## Mean nearest-neighbour distance, work function and surface energy for a set of films with (10-10) faces

Calculated mean nearest-neighbour distance, work function and surface energy are tabulated for 16 films with (10-10) faces. Calculations were done with PBE in GPAW 26.7.0.

| crystal | crystal structure | film | mean nearest-neighbour distance (Å) | work function (eV) | surface energy (J/m²) |
|---|---|---|---|---|---|
| TaSiC2(10-10) | P6_3mc | 8.4 Å | 1.920 | 4.03 | 1.553 |
| TiWN2(10-10) | P-3m1 | 9.9 Å | 2.056 | 3.78 | 1.152 |
| Ta2C(10-10) | CdI2 type | 5.4 Å | 2.127 | 3.70 | 3.513 |
| Fe2Si(10-10) | P-3m1 | 6.8 Å | 2.368 | 4.61 | 2.131 |
| FeGe(10-10) | P6/mmm | 5.7 Å | 2.428 | 4.44 | 1.483 |
| NbCo3(10-10) | P6_3/mmc | 9.0 Å | 2.440 | 4.22 | 2.780 |
| CuSn(10-10) | NiAs type | 10.9 Å | 2.605 | 4.33 | 0.742 |
| Zn(10-10) | hcp | 13.7 Å | 2.626 | 4.21 | 0.666 |
| Al5Mo(10-10) | P6_322 | 12.8 Å | 2.700 | 4.05 | 1.894 |
| GaAg2(10-10) | P-62m | 20.3 Å | 2.752 | 4.45 | 0.758 |
| AlGa(10-10) | R-3m | 8.4 Å | 2.793 | 4.04 | 0.587 |
| Al(10-10) | hcp | 12.3 Å | 2.814 | 4.02 | 0.802 |
| CrTe(10-10) | NiAs type | 14.3 Å | 2.830 | 4.50 | 0.421 |
| TlSe(10-10) | P6_3/mmc | 17.9 Å | 2.937 | 4.82 | 0.112 |
| InTe(10-10) | NiAs type | 3.7 Å | 2.998 | 4.14 | 0.258 |
| K(10-10) | P6_3/mmc | 4.1 Å | 4.579 | 2.34 | 0.106 |

A tendency is seen: as the mean nearest-neighbour distance rises, the surface energy mostly falls. The trend is not followed by NbCo3(10-10) and TiWN2(10-10). The mean nearest-neighbour distance of NbCo3(10-10) is larger (2.440 Å, against 2.056 Å for TiWN2(10-10)), while the surface energy of NbCo3(10-10), at 2.780 J/m², is higher than the 1.152 J/m² of TiWN2(10-10).

One more exception concerns Al(10-10) and Zn(10-10). The mean nearest-neighbour distance is larger for Al(10-10) (2.814 Å) than for Zn(10-10) (2.626 Å), while the surface energy of Al(10-10) (0.802 J/m²) is higher than that of Zn(10-10) (0.666 J/m²). The highest surface energy is found for Ta2C(10-10) (3.513 J/m²), the lowest for K(10-10) (0.106 J/m²).